Mean nearest-neighbour distance, electron affinity and ionisation energy across films with (101) faces that contain nitrogen

What this table holds is the mean nearest-neighbour distance, electron affinity and ionisation energy of 6 films with (101) faces that contain nitrogen. None of it is measured: every value comes from PBEsol calculations run in Quantum ESPRESSO.

```
crystal          crystal structure                     film  mean nearest-neighbour distance (Å)  electron affinity (eV)  ionisation energy (eV)
ScAlN2(101)               I4_1/amd                    7.7 Å                                 1.97                    2.07                   3.413
KLi3Mg4N4(101)                   –   12 Å, K at the surface                                 2.14                    1.44                   1.472
Li3Mg4CuN4(101)                  –  12 Å, Cu at the surface                                 1.99                    2.32                   3.492
Hf2N2O(101)                 I4/mmm                    7.4 Å                                 2.00                    2.43                   5.062
Li3Mg4AgN4(101)                  –  12 Å, Ag at the surface                                 2.11                    3.10                   3.201
LiMgN(101)                       –  12 Å, Li at the surface                                 2.09                    1.99                   3.270
```

Of all the crystals here, the mean nearest-neighbour distance is largest for KLi3Mg4N4(101) (2.14 Å) and smallest for ScAlN2(101) (1.97 Å). If you sort by mean nearest-neighbour distance, the ionisation energies tend to drop as you go, so a larger mean nearest-neighbour distance mostly goes with a lower ionisation energy. The tendency does not hold for every pair. Hf2N2O(101) has the larger mean nearest-neighbour distance (2.00 Å against 1.97 Å for ScAlN2(101)), yet its ionisation energy of 5.062 eV is higher than that of ScAlN2(101), at 3.413 eV.